# Exercise: transverse speed of sound, elastic constant C13 and shear modulus for a set of crystals of space group R3m that contain hydrogen

For this exercise we take 6 crystals of space group R3m that contain hydrogen and tabulate their transverse speed of sound, elastic constant C13 and shear modulus. Every value was calculated with PBEsol, using Quantum ESPRESSO.

```
crystal  transverse speed of sound (km/s)  C13 (GPa)  shear modulus (GPa)
Ba2HF3                              2.283       36.0                 24.4
SrPH                                2.743       24.7                 25.0
BaPH                                2.213       23.8                 19.4
SrAsH                               2.280       23.0                 22.0
BaAsH                               1.940       22.2                 17.7
LiHO                                3.751       17.8                 24.8
```

The shear modulus and the transverse speed of sound broadly rise together: the crystals with a higher shear modulus are, for the most part, those with a higher transverse speed of sound. This does not hold for every pair. Although the shear modulus of SrPH (25.0 GPa) is higher than that of LiHO (24.8 GPa), the transverse speed of sound of SrPH is lower: 2.743 km/s against 3.751 km/s.